In this example we computed the longitudinal speed of sound, shear modulus, volume per atom and Poisson's ratio of 17 crystals that contain nitrogen. Every calculation used PET-OMat-S and was run in UPET.

```
crystal,structure,longitudinal speed of sound (km/s),shear modulus (GPa),volume per atom (Å³),Poisson's ratio
TaMo3CN,Cm,5.77,80.03,12.640,0.36
WN,NiAs type,5.89,129.12,10.202,0.35
Nb3V2CN4,R-3m,7.42,94.96,10.224,0.35
GaIn2Sb2N,P3m1,3.46,16.96,26.928,0.34
MgMnZnN3,Cc,6.87,53.42,11.758,0.33
Ta2SeSN2,P4mm,5.27,74.80,13.547,0.32
Ti3Nb2VN6,Amm2,8.46,138.15,9.898,0.29
YIn3N4,Cmmm,6.14,85.59,13.484,0.28
Hf2NbMoN4,P3m1,6.43,140.92,11.379,0.27
TaNb7N8,P-6m2,7.92,176.67,10.908,0.27
Zr6HfVN8,P2/m,7.22,129.17,11.725,0.27
HfCrN2,Imm2,6.31,129.42,10.536,0.27
Ta5NbC3N3,Imm2,6.32,160.36,11.877,0.26
Ti2NbCN2,P3m1,8.68,149.31,10.285,0.26
AlGa5As5N,Pm,4.98,41.76,21.140,0.25
ScZrN2,Pmmn,8.50,151.55,11.812,0.21
Hf3C2N,Immm,6.12,178.61,12.254,0.21
```

Of all the crystals, GaIn2Sb2N had the largest volume per atom (26.928 Å³), while Ti3Nb2VN6 had the smallest (9.898 Å³). As a rule, a larger volume per atom went along with a lower longitudinal speed of sound in this table. The rule was a tendency, and it had exceptions. Not all crystals followed this. Compared with WN, ScZrN2 had a larger volume per atom, 11.812 Å³ against 10.202 Å³, and still a higher longitudinal speed of sound, 8.50 km/s against 5.89 km/s.